Here are defect formation energy, maximum shift of a host atom, outward shift of the neighbours and gap between filled and empty levels of 12 point defects in crystals that contain selenium. Every number comes from an r2SCAN+D3(BJ) calculation in VASP.

```
crystal	crystal structure	defect	defect formation energy (eV)	max. shift of a host atom (Å)	mean outward shift of neighbours (Å)	gap between filled and empty levels (eV)
WMoSeS3	P3m1	Se-on-S antisite (site 3 of 3), cell of 24 atoms	0.5	0.0	0.02	0.96
ZrHf2Se3S3	P3m1	Hf-on-Zr antisite, cell of 36 atoms	0.0	0.0	-0.02	0.92
Hf2Se3S	P3m1	Se-on-S antisite, cell of 24 atoms	0.5	0.0	0.03	0.73
ZrSeS	C2/m	S-on-Se antisite, cell of 36 atoms	-0.4	0.0	-0.03	0.94
Ga4Te3Se	P3m1	Te-on-Se antisite, cell of 32 atoms	0.4	0.1	0.08	0.61
WMo3Se4S4	P3m1	S vacancy (site 2 of 4), cell of 35 atoms	3.5	0.1	0.01	0.13
Mo4Se5S3	P3m1	S vacancy (site 1 of 3), cell of 35 atoms	3.5	0.1	0.01	0.08
SnSeS	P3m1	S-on-Sn antisite (site 3 of 4), cell of 36 atoms	2.4	0.1	-0.11	0.94
Sb2Te2Se	Cm	Te-on-Se antisite (6-fold site), cell of 30 atoms	0.4	0.1	0.08	0.28
Mo4Se3S5	Cm	Se-on-Mo antisite (site 1 of 4), cell of 24 atoms	6.2	0.2	0.09	0.00
Mo2Se3S	P-6m2	Se-on-Mo antisite (site 2 of 3), cell of 36 atoms	5.5	0.3	0.20	0.00
Sn4SeS7	Cm	S vacancy (site 3 of 7), cell of 23 atoms	2.1	0.7	0.01	0.74
```

Outward shift of the neighbours and gap between filled and empty levels run against each other here: a larger outward shift of the neighbours mostly comes with a smaller gap between filled and empty levels. The tendency breaks for the Se-on-S antisite in WMoSeS3 and the Hf-on-Zr antisite in ZrHf2Se3S3. Although the outward shift of the neighbours of the Se-on-S antisite in WMoSeS3 (0.02 Å) is larger than that of the Hf-on-Zr antisite in ZrHf2Se3S3 (-0.02 Å), the gap between filled and empty levels of the Se-on-S antisite in WMoSeS3 (0.96 eV) is larger than that of the Hf-on-Zr antisite in ZrHf2Se3S3 (0.92 eV). The Se-on-S antisite in Hf2Se3S and the S vacancy in WMo3Se4S4 are another exception: the Se-on-S antisite in Hf2Se3S has the larger outward shift of the neighbours (0.03 Å against 0.01 Å), yet its gap between filled and empty levels is larger (0.73 eV against 0.13 eV). The outward shift of the neighbours of the Se-on-Mo antisite in Mo2Se3S is the largest in the set (0.20 Å), and that of the S-on-Sn antisite in SnSeS is the smallest (-0.11 Å). For the defects: neutral charge state, with the pure elements as the reservoir for exchanged atoms.